Below are the mean nearest-neighbour distances of 19 crystals of space group P3m1. We calculated them with PBEsol, using GPAW. The mean atomic mass is not a calculated result. It follows directly from the formula.

```
crystal      mean atomic mass (u)  mean nearest-neighbour distance (Å)
PdPtBiSb                      158                               2.7536
MgHg5Te3Se3                   137                               2.6970
HfWN                          125                               2.1515
MgSiBi2                       118                               2.6973
Al2Pt4P3I3                    109                               2.4704
BaGa4Sn                        89                               2.8874
Ge2Sn                          88                               2.5519
Mg3Hg5SeS7                     86                               2.5056
MgCdTeS                        74                               2.5467
AlGa4InAs6                     73                               2.4784
Zn2HgS3                        71                               2.3623
Si2Ge3Sn                       65                               2.4371
HfSi2SnC2                      63                               2.1238
AlNiRu                         62                               2.5053
Mg3Zn3Se5S                     58                               2.4571
Si7Ge4SnC4                     41                               2.0718
TiAlN2                         26                               1.9253
ScAlN2                         25                               1.9428
CaAlSiH                        24                               2.0922
```

Crystals with a larger mean nearest-neighbour distance tend to have a higher mean atomic mass as well. The rule is not strict. Compare MgCdTeS and HfWN. MgCdTeS has the larger mean nearest-neighbour distance, 2.5467 Å against 2.1515 Å. But its mean atomic mass, 74 u, is lower than the 125 u of HfWN.

The same happens with BaGa4Sn and MgHg5Te3Se3. Of the two, BaGa4Sn has the larger mean nearest-neighbour distance: 2.8874 Å as against 2.6970 Å. But the mean atomic mass of BaGa4Sn is lower than that of MgHg5Te3Se3, at 89 u as against 137 u. Compare HfWN and HfSi2SnC2. The mean nearest-neighbour distance is nearly equal, 2.1515 Å against 2.1238 Å, but the mean atomic mass is not: 125 u for HfWN, 63 u for HfSi2SnC2.